Results for point defects in crystals that contain antimony: distance to the site's neighbours and maximum gap near the Fermi level

The 12 point defects in crystals that contain antimony in the following table were each treated with PBEsol in the unnamed code, and the table shows the calculated distance to the site's neighbours and maximum gap near the Fermi level.

| crystal | crystal structure | defect | mean distance to neighbours (Å) | max. gap near the Fermi level (eV) |
|---|---|---|---|---|
| CdSbS2Br | C2/m | 16.7% Si | 2.50 | 0.316 |
| Hf2AlPt2Sb | I-42d | Y-doped, cell of 24 atoms | 3.01 | 0.933 |
| Sb4SeS5 | P2_1/m | P-doped, cell of 40 atoms | 2.59 | 0.869 |
| AlSb | zinc blende | P-doped, cell of 32 atoms | 2.43 | 1.058 |
| YPtSb | half-Heusler | Co-doped, cell of 48 atoms | 2.74 | 0.444 |
| Sb4Te3S3 | – | Bi-doped, sheet, cell of 20 atoms | 3.19 | 0.377 |
| GaAlSb2 | I-42d | Hg-doped, cell of 40 atoms | 2.75 | 0.589 |
| Al6Sb3As2P | P31m | 5.56% Se | 2.57 | 0.322 |
| Bi2Sb4Te7Se2 | Cm | 7.14% I | 3.21 | 0.333 |
| Zn2BiSbO6 | R-3 | Se-doped, cell of 30 atoms | 2.58 | 2.123 |
| ScPtSb | half-Heusler | Ca-doped, cell of 48 atoms | 2.86 | 0.671 |
| AlGa3SbAsP2 | Aem2 | Hg-doped, cell of 32 atoms | 2.53 | 0.393 |

For this set of crystals, the distance to the site's neighbours neither rises nor falls consistently with the maximum gap near the Fermi level. The largest distance to the site's neighbours here is that of Bi2Sb4Te7Se2 with 7.14% I, 3.21 Å, and the smallest is found for P-doped AlSb, 2.43 Å.